Calculated Fermi velocities of crystals of the WC type

Table entries give the Fermi velocities for 12 crystals of the WC type. These values come from LDA calculations carried out in FLEUR MaX-R8.1. The crystal structures had been relaxed with PBEsol before these calculations. The mean atomic mass is not a calculated result. It follows directly from the chemical formula.

```
crystal,mean atomic mass (u),mean Fermi velocity (×10⁵ m/s)
RhW,143,5.0
WGe,128,4.9
WSi,106,4.9
RuMo,99,5.1
TaP,106,4.0
NiPt,127,2.4
PtMo,146,5.7
MoP,63,6.3
InN,64,4.1
CoPt,127,3.6
WC,98,5.3
TaC,96,3.8
```

No clear trend connects the Fermi velocity with the mean atomic mass here. A mean Fermi velocity of 5.7 ×10⁵ m/s is found for the 3 crystals that contain molybdenum. The rest of the table gives a mean of 4.2 ×10⁵ m/s.